Here we consider 20 crystals of space group R3m that contain nitrogen and report their Young's modulus, bulk modulus and elastic constant C33, which were calculated at the PET-OMAD-S level with UPET. The mean atomic mass simply reflects the formula of each crystal and is not a calculated result.

| crystal | mean atomic mass (u) | Young's modulus (GPa) | bulk modulus (GPa) | C33 (GPa) |
|---|---|---|---|---|
| Ga3In2N5 | 51 | 185.05 | 153.9 | 321.9 |
| GaInB2N4 | 33 | 184.55 | 213.8 | 590.9 |
| AlGa4P4N | 44 | 116.86 | 90.8 | 191.6 |
| TaMoCN | 76 | 307.14 | 288.3 | 422.6 |
| ZrVCN | 42 | 387.61 | 253.2 | 433.7 |
| AlGa3InN5 | 42 | 222.37 | 168.8 | 360.0 |
| ZrMoCN | 53 | 366.71 | 259.4 | 403.8 |
| HfSiGe4N8 | 44 | 321.58 | 240.4 | 496.9 |
| Al3Ga2AsN4 | 35 | 156.74 | 142.3 | 272.8 |
| Zr2Hf2N3 | 83 | 248.07 | 196.0 | 351.7 |
| Ti3VC2N2 | 31 | 407.14 | 261.7 | 434.4 |
| In5As3N2 | 83 | 67.01 | 69.8 | 138.6 |
| AlGa3P3N | 43 | 137.22 | 96.3 | 197.6 |
| Zr2Hf2Ti3N7 | 56 | 364.94 | 249.0 | 384.6 |
| Ga7AsN6 | 46 | 155.80 | 147.2 | 253.3 |
| Zr2Nb2RuN5 | 54 | 310.53 | 258.1 | 306.4 |
| Ti5V2C2N5 | 31 | 416.93 | 275.1 | 446.1 |
| Nb3VC2N2 | 48 | 333.33 | 287.6 | 410.6 |
| ScVNO | 31 | 315.04 | 210.7 | 351.2 |
| Hf2Ti2C3N | 63 | 422.24 | 238.3 | 444.0 |

The highest elastic constant C33 in the table belongs to GaInB2N4 (590.9 GPa), and the lowest to In5As3N2 (138.6 GPa). A higher Young's modulus generally goes along with a higher elastic constant C33 in this set. Among the departures from this tendency is Zr2Hf2Ti3N7. Its Young's modulus of 364.94 GPa exceeds the 184.55 GPa of GaInB2N4, whereas its elastic constant C33 (384.6 GPa) is lower than the 590.9 GPa found for GaInB2N4.